Calculated volume per atom, density and formation energy for a set of crystals that contain sulfur

This table gives calculated values of the volume per atom, density and formation energy for 8 crystals that contain sulfur. The calculations used MACE-MPA-0 and were carried out in MACE.

| crystal | structure | volume per atom (Å³) | density (g/cm³) | formation energy (eV/atom) |
|---|---|---|---|---|
| PaSO | half-Heusler | 18.4 | 8.384 | -2.2164 |
| Bi4TeSO4 | P4/mmm | 19.3 | 9.118 | -1.0595 |
| ZnCdSeS | I2_12_12_1 | 24.9 | 4.824 | -0.6884 |
| Zn6Cd6Te2SeS9 | P31m | 25.1 | 4.663 | -0.6466 |
| Cr4InAuS8 | F-43m | 19.4 | 4.757 | -0.6227 |
| VS2 | I-42d | 24.6 | 2.592 | -0.6162 |
| Cd3Te2S | I-4m2 | 32.9 | 5.255 | -0.5153 |
| CuSbS2 | R3m | 23.0 | 4.508 | -0.0315 |

The values of the formation energy span the interval between -2.2164 eV/atom, found for PaSO, and -0.0315 eV/atom, found for CuSbS2. As a rule, though with some deviations, the crystals whose density is higher are those whose formation energy is lower. Cd3Te2S and Zn6Cd6Te2SeS9 do not follow the tendency. The density is 5.255 g/cm³ for Cd3Te2S and 4.663 g/cm³ for Zn6Cd6Te2SeS9, so higher for Cd3Te2S, while the formation energy of Cd3Te2S (-0.5153 eV/atom) is higher than that of Zn6Cd6Te2SeS9 (-0.6466 eV/atom).

Computations of this nature leave open whether every one of these crystals can be produced, and a number of them remain theoretical.